Below are calculated values of the minimum direct gaps for 11 crystals of space group R3m. The method throughout was HSE06, run in the unnamed code. These runs used structures relaxed previously with PBEsol. The mean atomic mass is not a calculated result. It follows directly from the formula.

\begin{tabular}{lrr}
\hline
crystal & minimum direct gap (eV) & mean atomic mass (u) \\
\hline
Al2BiSb & 1.1 & 96.18 \\
SiGe9 & 0.9 & 68.18 \\
Si5Ge3 & 1.7 & 44.79 \\
ScZnInO4 & 3.5 & 41.31 \\
ZrSnO3 & 3.7 & 51.59 \\
MgZnSe2 & 2.8 & 61.91 \\
HgPbAsBr & 1.7 & 140.65 \\
Al4GaAs5 & 2.2 & 55.23 \\
LaYO2F2 & 6.2 & 49.63 \\
CdPbTeSe & 1.3 & 131.55 \\
Al2O3 & 5.9 & 20.39 \\
\hline
\end{tabular}

- For minimum direct gap, the extremes are LaYO2F2 at 6.2 eV and SiGe9 at 0.9 eV, the former being the largest and the latter the smallest in the set.
- By and large, the minimum direct gap falls as the mean atomic mass rises. Crystals whose mean atomic mass is higher tend to have a minimum direct gap that is smaller.
- It does not hold for HgPbAsBr against SiGe9: mean atomic mass 140.65 u against 68.18 u, but minimum direct gap 1.7 eV against 0.9 eV, so the minimum direct gap of HgPbAsBr is larger.
- Splitting the table, the 4 crystals that contain oxygen average 4.8 eV in minimum direct gap, and the rest average 1.7 eV.